Here are the change in volume per atom, substitution energy and distance to the site's neighbours I calculated for 9 vanadium-doped crystals, using PET-OMAD-S as implemented in UPET.

| crystal | crystal structure | defect | change in volume (%) | substitution energy (eV) | mean distance to neighbours (Å) |
|---|---|---|---|---|---|
| Ta2C | CdI2 type | V-doped, cell of 27 atoms | -1.05 | 0.38 | 2.093 |
| TaNbC2 | P-6m2 | V-doped, cell of 36 atoms | -1.04 | 0.27 | 2.192 |
| WMoO6 | P4cc | V-doped, cell of 32 atoms | -0.64 | 0.62 | 1.826 |
| TiNb3Mo2C3 | P3m1 | V-doped, cell of 36 atoms | -0.68 | 0.50 | 2.051 |
| TiCoNiSi3 | R3m | V-doped, −1% biaxial strain in the (0001) plane, cell of 24 atoms | -0.66 | 0.40 | 2.555 |
| WSi2 | I4/mmm | V-doped, −2.4% biaxial strain in the (001) plane, cell of 27 atoms | -0.25 | -0.46 | 2.561 |
| Ti5Si3 | P6_3/mcm | V-doped, cell of 48 atoms | -0.57 | 0.10 | 2.550 |
| TaSiC2 | P3m1 | V-doped, cell of 36 atoms | 0.20 | 0.07 | 1.983 |
| Pd | fcc | V-doped, cell of 27 atoms | -0.61 | -1.78 | 2.688 |

No crystal in the table has a distance to the site's neighbours above that of V-doped Pd, which is 2.688 Å, or below that of V-doped WMoO6, which is 1.826 Å. The substitution energy and the distance to the site's neighbours broadly run against each other here, so that a higher substitution energy usually comes with a smaller distance to the site's neighbours.

An example that does not follow the pattern is V-doped TiCoNiSi3, whose substitution energy of 0.40 eV exceeds the 0.07 eV of V-doped TaSiC2, while the distance to the site's neighbours of V-doped TiCoNiSi3 (2.555 Å) is larger than that of V-doped TaSiC2 (1.983 Å). Averaged over the 4 crystals that contain carbon, the distance to the site's neighbours is 2.080 Å, compared with 2.436 Å for the rest.